### Layer spacing, band gap and electron affinity in sheets that contain chlorine, calculated values

The table lists the layer spacing, band gap and electron affinity of 6 sheets that contain chlorine, calculated with rev-vdW-DF2 in VASP 6.6.1.

```
crystal,form,layer spacing (Å),band gap (eV),electron affinity (eV)
GeSnPCl,2 layers,10.560,1.00,4.7
CoIrCl6,2 layers,5.648,0.91,5.5
ZnCl2,4 layers,5.826,4.13,3.8
BeCl2,3 layers,5.720,5.84,1.9
MnCl2,3 layers,5.843,1.46,5.0
CdCl2,3 layers,5.881,3.51,4.6
```

Of the crystals listed, CoIrCl6 has the largest electron affinity, at 5.5 eV, and BeCl2 the smallest, at 1.9 eV. Where the electron affinity is larger, the band gap is usually smaller. Compared with GeSnPCl, MnCl2 has the larger electron affinity (5.0 eV against 4.7 eV) and still the larger band gap (1.46 eV against 1.00 eV).